We calculated the density, density of states near the Fermi level and volume per atom of 10 crystals that contain copper. The method was PBE, and the program was VASP.

```
crystal,structure,density (g/cm³),DOS within 0.2 eV of the Fermi level (states/eV per atom),volume per atom (Å³)
CoCu3,R-3m,8.851,0.65,11.705
AlCu2Rh,P4/mmm,8.241,0.26,12.945
ZnCu6Bi,Pmm2,9.389,0.28,14.494
CuAgIrRu,P4mm,13.251,0.65,14.559
Al3CuPt,P3m1,7.142,0.21,15.791
AlInCu2,P2/m,6.862,0.34,16.266
LiCuRhBi,F-43m,9.590,0.64,16.552
CuAu5,R32,16.938,0.32,17.129
GaCuBS4,I-4,3.628,0.50,17.807
In3Cu2Ag5,Pm,8.739,0.33,19.209
```

The density of CoCu3 (8.851 g/cm³) is close to that of In3Cu2Ag5 (8.739 g/cm³). The density of states near the Fermi level, however, is 0.65 states/eV per atom for CoCu3 and 0.33 states/eV per atom for In3Cu2Ag5. The data give no sign of a systematic connection between density and density of states near the Fermi level. Splitting the table helps here. The 3 crystals that contain aluminium average 0.27 states/eV per atom in density of states near the Fermi level, and the rest average 0.48 states/eV per atom.